**Worked example: the surface energy, band gap, electron affinity and mean nearest-neighbour distance of films that contain lithium**

The following table gives calculated values for the surface energy, band gap, electron affinity and mean nearest-neighbour distance of 9 films that contain lithium. The calculations were carried out in VASP with PBEsol.

```
crystal	crystal structure	film	surface energy (J/m²)	band gap (eV)	electron affinity (eV)	mean nearest-neighbour distance (Å)
LiNiO2(100)	C2/m	4.7 Å	0.901	0.244	6.5	1.831
Li9BiSb2(001)	Immm	20.8 Å	0.610	0.669	3.1	2.775
Sr2LiReO6(100)	I4/m	5.5 Å	1.012	1.111	4.0	1.888
LiInTe2(11-20)	P3m1	6.8 Å	0.271	1.252	4.2	2.697
LiScS2(11-20)	P-6m2	13.0 Å	0.424	1.357	3.7	2.465
Li2Se(111)	antifluorite	13.7 Å	0.335	3.091	1.4	2.553
CaLi2GeO4(100)	I-42m	12.8 Å	1.040	3.553	3.5	1.875
LiCl(110)	rock salt	10.7 Å	0.370	5.183	1.5	2.411
Li2ZrF6(10-10)	P-31m	12.9 Å	0.279	6.768	2.0	1.971
```

Broadly speaking, the band gap decreases as the electron affinity increases in this set, so that a larger electron affinity generally means a smaller band gap. The trend does not hold for LiInTe2(11-20) and Li9BiSb2(001). Although the electron affinity of LiInTe2(11-20) is larger (4.2 eV compared with 3.1 eV), its band gap of 1.252 eV is larger than the 0.669 eV of Li9BiSb2(001). Averaged over the 3 crystals that contain oxygen, the electron affinity comes to 4.7 eV, compared with 2.6 eV for the others.